For 9 crystals of four elements, the density, volume per atom and formation energy given below were calculated with vdW-DF-cx in VASP 6.6.1. The mean atomic mass is independent of the calculations, being determined by the formula.

| crystal | density (g/cm³) | volume per atom (Å³) | formation energy (eV/atom) | mean atomic mass (u) |
|---|---|---|---|---|
| AlGaBP3 (P3m1) | 3.176 | 17.467 | -0.2568 | 33.41 |
| Zr2Ti2CN3 (R-3m) | 6.334 | 10.887 | -1.6905 | 41.53 |
| Nb2CoNi2Si4 (P3m1) | 6.064 | 14.438 | -0.2260 | 52.72 |
| Zr2Nb2CN3 (R-3m) | 7.664 | 11.437 | -1.3779 | 52.79 |
| LiTa2AgO6 (R3) | 8.273 | 11.495 | -2.4577 | 57.27 |
| AlGaTlP3 (P3m1) | 4.840 | 22.530 | -0.2024 | 65.67 |
| NbV3W2C3 (R3) | 10.156 | 11.798 | -0.3903 | 72.16 |
| Co3Ni3PtW (P-4m2) | 13.164 | 11.539 | -0.0475 | 91.47 |
| GeSb2Te3S (R3m) | 6.172 | 28.098 | -0.1681 | 104.43 |

Ordered by formation energy, the crystals fall roughly into the same order of volume per atom. The trend does not hold for Co3Ni3PtW relative to AlGaBP3. The formation energy is higher for Co3Ni3PtW (-0.0475 eV/atom) than for AlGaBP3 (-0.2568 eV/atom), while the volume per atom is smaller for Co3Ni3PtW (11.539 Å³) than for AlGaBP3 (17.467 Å³). The volume per atom ranges from 10.887 Å³ for Zr2Ti2CN3 to 28.098 Å³ for GeSb2Te3S. Whether every crystal listed here can actually be made is not settled by such calculations, and some are known only on paper.